The table below lists the volume per atom, formation energy and density of 13 crystals of space group Cm, all calculated with r2SCAN in VASP 6.6.1.

```
crystal      volume per atom (Å³)  formation energy (eV/atom)  density (g/cm³)
MgZnCd2S4                    23.2                     -1.0361              4.0
Si5Ge4SnC2                   18.2                      0.2191              4.4
Ga2B3P2N3                    10.3                     -0.4111              4.4
Al4In2As3N3                  17.5                     -0.5896              4.8
Si4Ge3Sn2C3                  17.1                      0.3764              4.9
LiZrTiBiO6                   14.5                     -2.6782              5.2
Ga3AlN4                      11.2                     -0.9282              5.4
LaYO3                        15.2                     -3.8046              6.0
Zr5Se3S                      21.8                     -1.3286              6.1
Sn2Bi2Se5                    30.0                     -0.3854              6.4
TaMo2Si5Ge                   14.0                     -0.3463              7.7
ZrHf4Ti3O4                   14.2                     -1.9226              9.9
Ta3Nb3As5P                   17.2                     -0.7662              9.9
```

As for formation energy and density, the table gives no sign that one tracks the other.